For 15 point defects in crystals that contain fluorine, the table gives the change in volume per atom and distance to the site's neighbours calculated with PET-OMat-S in UPET.

| crystal | crystal structure | defect | change in volume (%) | mean distance to neighbours (Å) |
|---|---|---|---|---|
| SrClF | P4/nmm | S-doped, cell of 24 atoms | 0.664 | 3.32 |
| CsF | rock salt | Rb-doped, cell of 32 atoms | −1.107 | 2.96 |
| SrF2 | Pnma | S-doped, cell of 24 atoms | 5.126 | 2.89 |
| CaF2 | fluorite | 6.25% K | 0.811 | 2.56 |
| PbF2 | Pnma | Au-doped, cell of 24 atoms | −0.386 | 2.56 |
| Ti3C2F | P-4m2 | As-doped, cell of 24 atoms | 5.581 | 2.46 |
| SrCuSeF | P4/nmm | 12.5% Na | −0.153 | 2.37 |
| CaMgF4 | P4/mmm | Si-doped, cell of 24 atoms | −0.742 | 2.31 |
| LiF | rock salt | Pd-doped, cell of 54 atoms | 3.660 | 2.27 |
| Cs2MgZnF6 | Fm-3m | Sb-doped, cell of 40 atoms | 3.569 | 2.26 |
| CoF2 | P4_2/mnm | Fe-doped, −1.6% biaxial strain in the (001) plane, cell of 24 atoms | 0.619 | 2.08 |
| ScF3 | ReO3 type | Zr-doped, cell of 32 atoms | 1.557 | 2.05 |
| InBF4 | Pnma | S-doped, cell of 24 atoms | 5.798 | 1.95 |
| LiRuF6 | R-3 | Ir-doped, cell of 32 atoms | 0.339 | 1.91 |
| LiNbF6 | R-3 | Ru-doped, cell of 32 atoms | −4.017 | 1.89 |

Across the table, knowing the distance to the site's neighbours of a crystal says little about its change in volume per atom. Of all entries, S-doped SrClF has the largest distance to the site's neighbours, at 3.32 Å, and Ru-doped LiNbF6 the smallest, at 1.89 Å. With almost equal distance to the site's neighbours (2.31 Å for Si-doped CaMgF4, 2.27 Å for Pd-doped LiF), the two still differ clearly in change in volume per atom: −0.742 % and 3.660 %.